# Crystals of space group I-42d that contain sulfur: lattice parameter a and minimum direct gap

The lattice parameter a and minimum direct gap of 6 crystals of space group I-42d that contain sulfur follow. They were calculated with VASP 6.6.1, using AM05.

\begin{tabular}{lrr}
\hline
crystal & a (Å) & minimum direct gap (eV) \\
\hline
GeS2 & 5.7503 & 2.7 \\
LiAlS2 & 5.5897 & 3.5 \\
GaCuS2 & 5.2929 & 0.9 \\
ScCuS2 & 5.3857 & 1.4 \\
AlCuS2 & 5.2682 & 1.8 \\
AlAgS2 & 5.6401 & 1.9 \\
\hline
\end{tabular}

As a rule, the minimum direct gap is larger where the lattice parameter a is larger. The rule is not strict. Compare GeS2 and LiAlS2. The lattice parameter a of GeS2 is larger: 5.7503 Å against 5.5897 Å. But its minimum direct gap is smaller: 2.7 eV against 3.5 eV. Of all entries, GeS2 has the largest lattice parameter a: 5.7503 Å. At the other end is AlCuS2, with 5.2682 Å.